**Point defects in crystals that contain germanium compared by outward shift of the neighbours and maximum shift of a host atom**

Calculations with PET-MAD-S 1.6 in UPET provided the outward shift of the neighbours and maximum shift of a host atom of 10 point defects in crystals that contain germanium, which are summarized in the table below.

```
crystal    crystal structure                                             defect  mean outward shift of neighbours (Å)  max. shift of a host atom (Å)
ZrHfGe2S2               P4mm                 S-on-Ge antisite, cell of 24 atoms                                 0.020                          0.059
Si5Ge                   Imm2                       Ge vacancy, cell of 29 atoms                                -0.275                          0.496
Ge4Te3S                   Cm                        S vacancy, cell of 31 atoms                                -0.740                          2.368
Li2CdGe              Heusler                       Li vacancy, cell of 31 atoms                                -0.217                          0.432
GeSnTeSe                 R3m                       Sn vacancy, cell of 27 atoms                                 0.209                          0.225
Si4GeC3                P-43m                        C vacancy, cell of 63 atoms                                 0.004                          0.316
Ir4SiGe3                  R3                Ir-on-Ge antisite, cell of 32 atoms                                -0.007                          0.447
Si4Ge5Sn                Imm2  Sn-on-Ge antisite (site 5 of 5), cell of 30 atoms                                 0.132                          0.147
Si3Ge2C                I-4m2  Ge-on-Si antisite (next to 2 C), cell of 30 atoms                                 0.103                          0.104
TiSiGeC                 P3m1                        C vacancy, cell of 35 atoms                                 0.017                          0.581
```

When the crystals are compared pairwise, the one with the larger maximum shift of a host atom mostly has the smaller outward shift of the neighbours. An exception is found in the Sn vacancy in GeSnTeSe and the S-on-Ge antisite in ZrHfGe2S2. The maximum shift of a host atom is 0.225 Å for the Sn vacancy in GeSnTeSe and 0.059 Å for the S-on-Ge antisite in ZrHfGe2S2, so the Sn vacancy in GeSnTeSe has the larger maximum shift of a host atom, while its outward shift of the neighbours, 0.209 Å, is larger than that of the S-on-Ge antisite in ZrHfGe2S2, 0.020 Å.